**Crystals of space group R3m that contain sulfur: band gap, density and lattice parameter a**

Calculations with revTPSS in VASP gave the band gap, density and lattice parameter a of 7 crystals of space group R3m that contain sulfur shown in the table. Unlike the other columns, mean atomic mass does not come from the calculations but from the formula.

| crystal | band gap (eV) | density (g/cm³) | mean atomic mass (u) | a (Å) |
|---|---|---|---|---|
| PtGeTeS | 0.0 | 9.0 | 106.8 | 3.919 |
| GePbTeS | 0.5 | 6.8 | 109.9 | 4.193 |
| ZnHgS2 | 0.5 | 6.1 | 82.5 | 3.972 |
| CdPbSeS | 0.8 | 7.3 | 107.7 | 4.107 |
| GeSnTeS | 0.2 | 5.7 | 87.8 | 4.142 |
| SrCaTeS | 1.6 | 4.0 | 71.8 | 4.371 |
| Mg4Se3S | 2.9 | 3.0 | 45.8 | 4.167 |

Crystals with a larger band gap tend to have a lower density. One exception: band gap is 0.8 eV for CdPbSeS and 0.2 eV for GeSnTeS, while density is 7.3 g/cm³ for CdPbSeS and 5.7 g/cm³ for GeSnTeS, so the density of CdPbSeS is higher despite its larger band gap.